This table reports calculated mean nearest-neighbour distance, density and formation energy for 16 crystals that contain hafnium. The calculations used MACE-MPA-0 in MACE.

```
crystal        structure  mean nearest-neighbour distance (Å)  density (g/cm³)  formation energy (eV/atom)
ZrHf3O8             C222                                2.075             7.23                       −3.67
Hf2TiNbO8           Cmm2                                2.018             7.10                       −3.29
Hf2TiSiO8           Cmm2                                1.904             7.12                       −3.26
Hf3GeO8             C2/m                                1.994             8.53                       −3.18
SrCaHfGeO6         F-43m                                2.098             6.36                       −2.95
Ba2Hf2S3O3          Fmmm                                2.435             6.51                       −2.60
ZrHf4Ti3O4            Cm                                2.207             9.77                       −1.79
ZrHf2TiN4           C2/m                                2.218            10.07                       −1.77
ZrHfPdPtSi2       Pmc2_1                                2.580            10.57                       −1.07
Hf4Ni4SiGe3        P-43m                                2.516             9.99                       −0.73
Hf5TaC4            P-3m1                                2.237            12.57                       −0.70
HfTiTe4             Cmmm                                2.767             6.68                       −0.64
HfNi2        cubic Laves                                2.592            11.79                       −0.48
Hf2VNi            P4/mmm                                2.802            11.37                       −0.17
HfSi4C5              R3m                                1.926             4.98                       −0.11
Zr3Hf4Sn            Pmm2                                3.105            10.15                       −0.10
```

The mean nearest-neighbour distance ranges from 1.904 Å for Hf2TiSiO8 to 3.105 Å for Zr3Hf4Sn. For the majority of entries, a larger mean nearest-neighbour distance is accompanied by a higher formation energy. Ba2Hf2S3O3 and HfSi4C5 depart from this tendency. Ba2Hf2S3O3 has the larger mean nearest-neighbour distance (2.435 Å against 1.926 Å), yet its formation energy (−2.60 eV/atom) is lower than that of HfSi4C5 (−0.11 eV/atom). Although the mean nearest-neighbour distance of Hf2TiSiO8 (1.904 Å) is close to that of HfSi4C5 (1.926 Å), the formation energy is −3.26 eV/atom for Hf2TiSiO8 and −0.11 eV/atom for HfSi4C5.